We calculated mean nearest-neighbour distance and formation energy for 10 crystals that contain magnesium. The method was PET-OMat-S. The program was UPET. The results are listed below.

```
crystal         structure  mean nearest-neighbour distance (Å)  formation energy (eV/atom)
MgCo6Si5Ge          P-6m2                               2.3658                      -0.397
MgSb2                Amm2                               3.0562                      -0.014
MgSc                 R-3m                               3.2368                       0.020
Mg4TeSe3            Pm-3m                               2.8213                      -1.087
Mg8Te2Se3S3          P3m1                               2.5506                      -1.189
MgMnS2              P-4m2                               2.4361                      -0.993
MgZr3          Cu3Au type                               3.1643                       0.022
MgMnGe             P4/nmm                               2.5823                      -0.217
Mg3ZnGe2Sn2N8          P1                               1.9820                      -0.407
Ba3Mg2Hf3Bi10        Amm2                               3.1048                      -0.208
```

- The formation energies mostly follow the mean nearest-neighbour distances. A crystal with a larger mean nearest-neighbour distance usually has a higher formation energy.
- Mg4TeSe3 and MgCo6Si5Ge are one exception to this. The mean nearest-neighbour distance of Mg4TeSe3 is larger (2.8213 Å against 2.3658 Å). Its formation energy is lower (-1.087 eV/atom against -0.397 eV/atom).
- Compare Mg8Te2Se3S3 with MgMnGe. Their mean nearest-neighbour distances nearly match, at 2.5506 Å and 2.5823 Å. Their formation energies do not, at -1.189 eV/atom and -0.217 eV/atom.